Below are density, formation energy and volume per atom of 20 crystals of two elements, calculated with SevenNet-l3i5+D3(BJ) using SevenNet.

| crystal | structure | density (g/cm³) | formation energy (eV/atom) | volume per atom (Å³) |
|---|---|---|---|---|
| HfSe2 | Pca2_1 | 8.5 | -1.22 | 21.95 |
| In2O3 | Ia-3 | 6.9 | -1.66 | 13.42 |
| PtF4 | Fdd2 | 6.9 | -1.22 | 13.14 |
| ZnO | rock salt | 6.8 | -1.35 | 9.96 |
| Cu2O | Pn-3m | 6.3 | -0.33 | 12.57 |
| CdF2 | P-3m1 | 6.1 | -2.19 | 13.57 |
| BaO | rock salt | 5.9 | -2.63 | 21.59 |
| Y2O3 | P2_1/m | 5.4 | -3.57 | 13.79 |
| InSe | R3m | 5.4 | -0.49 | 29.78 |
| GaSe | P6_3/mmc | 5.0 | -0.56 | 24.59 |
| SrTe | rock salt | 4.9 | -1.77 | 36.26 |
| LaI3 | R-3 | 4.8 | -1.83 | 44.65 |
| HfCl4 | P2/c | 3.9 | -1.96 | 27.30 |
| HfO2 | Fd-3m | 3.8 | -3.20 | 30.34 |
| GeO2 | C2/c | 3.8 | -1.61 | 15.18 |
| SnS2 | I-42d | 3.8 | -0.42 | 26.86 |
| Rb2S | P6_3/mmc | 3.5 | -1.08 | 32.46 |
| SiC | zinc blende | 3.2 | -0.32 | 10.27 |
| SiO2 | P3_121 | 2.6 | -2.82 | 12.62 |
| H2O | P4_2nm | 1.6 | -1.03 | 6.18 |

- At 8.5 g/cm³, the density of HfSe2 is the highest here. The density of H2O, 1.6 g/cm³, is the lowest.
- Here the volume per atom and the density look unrelated.
- Mean atomic mass in u divided by volume per atom in Å³, times 1.6605, gives the density in g/cm³.
- Mean density: 6.3 g/cm³ for the 3 crystals that contain selenium, 4.7 g/cm³ for the others.
- Similar volume per atom does not mean similar density: Cu2O and SiO2 have 12.57 Å³ and 12.62 Å³, but 6.3 g/cm³ and 2.6 g/cm³.